For 14 crystals of three elements, electron–phonon coupling constant, product of resistivity and mean free path and basal-plane Drude plasma energy were calculated with PBEsol, using the unnamed plane-wave code. The results are tabulated below.

| crystal | structure | electron–phonon coupling λ | resistivity × mean free path (×10⁻¹⁶ Ω m²) | basal-plane Drude plasma energy (eV) |
|---|---|---|---|---|
| TaW2N3 | P-6m2 | 1.39 | 7.954 | 6.391 |
| TiTaW2 | P4mm | 0.75 | 5.685 | 7.138 |
| Ru3WSi2 | P4/mmm | 0.71 | 11.011 | 6.330 |
| TiVC2 | P4/mmm | 0.69 | 9.276 | 4.783 |
| Al2NiPt | P4/mmm | 0.69 | 8.276 | 7.066 |
| ZrMoC | I4_1md | 0.59 | 17.501 | 2.994 |
| TaWC | R3m | 0.52 | 9.241 | 5.707 |
| Ti3Ru2W | P4/mmm | 0.33 | 8.859 | 6.141 |
| ZrTiC | R3m | 0.27 | 14.933 | 3.854 |
| Hf2AlC | R-3m | 0.25 | 18.449 | 4.806 |
| Al3NiPt | P3m1 | 0.15 | 15.682 | 5.757 |
| InCuPd2 | P4/mmm | 0.13 | 17.468 | 4.331 |
| Ta2NbN3 | P-62m | 0.13 | 32.759 | 3.202 |
| WMoSi4 | P4/mmm | 0.09 | 50.038 | 2.382 |

A larger product of resistivity and mean free path generally goes with a smaller electron–phonon coupling constant, though not in every case. The tendency does not hold for Ru3WSi2 and Ti3Ru2W. Despite a larger product of resistivity and mean free path (11.011 ×10⁻¹⁶ Ω m² against 8.859 ×10⁻¹⁶ Ω m²), Ru3WSi2 has a larger electron–phonon coupling constant, 0.71 against 0.33.

Comparing ZrMoC with ZrTiC gives a further exception. With 17.501 ×10⁻¹⁶ Ω m², the product of resistivity and mean free path of ZrMoC is larger than the 14.933 ×10⁻¹⁶ Ω m² of ZrTiC, but the electron–phonon coupling constant of ZrMoC is larger: 0.59 versus 0.27. Electron–phonon coupling constant ranges from 0.09 for WMoSi4 to 1.39 for TaW2N3.